The following table gives the calculated mean nearest-neighbour distance, formation energy and maximum zone-centre phonon frequency without LO shift for each of 12 crystals that contain vanadium. All values were obtained with MACE-MPA-0 in MACE.

\begin{tabular}{lrrrr}
\hline
crystal & structure & mean nearest-neighbour distance (Å) & formation energy (eV/atom) & max. phonon at Γ, no LO shift (cm⁻¹) \\
\hline
VBC2 & R3m & 1.74 & 0.3470 & 623 \\
TiV & WC type & 2.79 & 0.1962 & 107 \\
NbV & CsCl type & 2.73 & 0.0523 & 205 \\
ZrVCu6 & Pmm2 & 2.58 & 0.0027 & 225 \\
VWAs2 & P-3m1 & 2.50 & -0.1645 & 269 \\
Ca3VAs2C & P-6m2 & 2.59 & -0.2377 & 307 \\
VW2N3 & Immm & 2.07 & -0.3540 & 617 \\
Ta2NbV2CrC4 & Pm & 2.07 & -0.4581 & 680 \\
VMnAsP & P3m1 & 2.36 & -0.5039 & 324 \\
Zr2V2SeS7 & Cm & 2.41 & -1.0906 & 347 \\
TiNbVN3 & Imm2 & 2.09 & -1.2464 & 537 \\
Hf2VN3 & I4/mmm & 2.16 & -1.5581 & 596 \\
\hline
\end{tabular}

The mean nearest-neighbour distance and the maximum zone-centre phonon frequency without LO shift tend to move in opposite directions: where the mean nearest-neighbour distance is larger, the maximum zone-centre phonon frequency without LO shift is mostly lower. The tendency does not hold in every case. Compare Ca3VAs2C and ZrVCu6: the former has the larger mean nearest-neighbour distance (2.59 Å against 2.58 Å), but its maximum zone-centre phonon frequency without LO shift is higher (307 cm⁻¹ against 225 cm⁻¹). The highest maximum zone-centre phonon frequency without LO shift in the table belongs to Ta2NbV2CrC4 (680 cm⁻¹), the lowest to TiV (107 cm⁻¹).